The table lists the formation energy, bulk modulus and Young's modulus of 14 crystals of four elements. All values were calculated with PBEsol in the unnamed code.

```
crystal      structure  formation energy (eV/atom)  bulk modulus (GPa)  Young's modulus (GPa)
MgIn2SnN4           Pm                     -0.1846                 130                 146.37
NiCuPdSn          Pmmm                     -0.2566                 169                 160.65
Al2InAs2P        I-4m2                     -0.3760                  71                  91.91
Co2NiRuSi8        Pmmm                     -0.5052                 187                 173.85
Ti2Co3Pt2Ir       C2/m                     -0.5466                 184                 326.61
TiMnIrGe         F-43m                     -0.5746                 244                 281.96
Ti4Co4Sb3As      P-43m                     -0.7419                 161                 217.16
HfNbCN          I4_1md                     -1.2144                 288                 465.75
TiTa2Nb2N5        C2/m                     -1.3133                 331                 396.30
MnFeC2O6           R-3                     -1.3312                 118                  77.98
LaGa2Ag3O6        C2/m                     -1.5155                 124                 103.31
Y3Sc4AlN8         Pmmm                     -1.7636                 192                 330.67
Mg2ZrTiO6       P4/mmm                     -2.5497                 179                 206.25
K2MgZnF6         Fm-3m                     -2.9251                  76                 103.07
```

The formation energy spans from -2.9251 eV/atom for K2MgZnF6 to -0.1846 eV/atom for MgIn2SnN4. No clear trend links the Young's modulus to the formation energy here. Formation energy: -1.3133 eV/atom for TiTa2Nb2N5, -1.3312 eV/atom for MnFeC2O6. Young's modulus: 396.30 GPa and 77.98 GPa. Close in the first, clearly apart in the second.